Using PBEsol in the unnamed plane-wave code, we calculated the mean nearest-neighbour distance, electron–phonon coupling constant and Drude plasma energy of 11 crystals with the fcc structure, and the results are listed below.

\begin{tabular}{lrrr}
\hline
crystal & mean nearest-neighbour distance (Å) & electron–phonon coupling λ & Drude plasma energy (eV) \\
\hline
Cu & 2.52 & 0.1 & 9.1 \\
Ag & 2.87 & 0.1 & 9.2 \\
Rb & 4.97 & 0.1 & 3.8 \\
Ca & 3.86 & 0.2 & 4.1 \\
Rh & 2.67 & 0.4 & 10.2 \\
Al & 2.84 & 0.4 & 12.5 \\
Lu & 3.37 & 0.5 & 4.6 \\
Y & 3.52 & 0.5 & 4.4 \\
Re & 2.74 & 0.9 & 9.7 \\
Hf & 3.13 & 1.1 & 6.6 \\
Zr & 3.16 & 1.3 & 6.9 \\
\hline
\end{tabular}

Of all entries, Rb has the largest mean nearest-neighbour distance at 4.97 Å, and Cu has the smallest mean nearest-neighbour distance at 2.52 Å. On the whole, Drude plasma energy and mean nearest-neighbour distance pull in opposite directions here: where the Drude plasma energy is higher, the mean nearest-neighbour distance is usually smaller. Exceptions exist. For Al, the Drude plasma energy is 12.5 eV and the mean nearest-neighbour distance 2.84 Å, for Cu they are 9.1 eV and 2.52 Å, so the Drude plasma energy of Al is higher while its mean nearest-neighbour distance is larger.